## Bulk modulus, Debye temperature and band gap of selected crystals that contain zinc

Here are bulk modulus, Debye temperature and band gap of 15 crystals that contain zinc. Every number comes from an r2SCAN calculation in the unnamed code.

```
crystal               bulk modulus (GPa)  elastic Debye temperature (K)  band gap (eV)
MgZnSi4O10 (Amm2)                    196                          754.6           4.68
ZnGe2O5 (Cmcm)                       199                          541.2           2.19
ZnSiP2 (P-4m2)                        95                          514.7           0.99
Zn3Si2GeP6 (C2)                       91                          487.2           0.89
Zn3SiGe2P6 (C2)                       88                          463.4           0.65
ZnGeP2 (P-4m2)                        85                          442.3           0.45
Mg7Zn (P-6m2)                         42                          381.0           0.00
Sc2Zn4FeGe2 (I4/mmm)                  92                          376.3           0.00
ZnGeSbP (I2_12_12_1)                  65                          322.8           0.38
Zn2SeO (P-4m2)                        96                          321.6           0.94
Zn2TeSe (R3m)                         56                          251.0           1.04
ZnTe (rock salt)                      61                          226.1           0.00
K2ZnCdSb2 (P-6m2)                     26                          212.2           0.23
HgZnTe2 (P-4m2)                       45                          172.9           0.47
Ac2ZnPb (Heusler)                     45                          142.3           0.00
```

There is a positive tendency between band gap and bulk modulus. Where the band gap is larger, the bulk modulus is mostly higher too. Compare Zn2TeSe with Sc2Zn4FeGe2: band gap 1.04 eV against 0.00 eV, so Zn2TeSe has the larger band gap. Its bulk modulus, 56 GPa, is still lower than the 92 GPa of Sc2Zn4FeGe2. The 3 crystals that contain oxygen have a mean band gap of 2.60 eV, the rest a mean of 0.42 eV.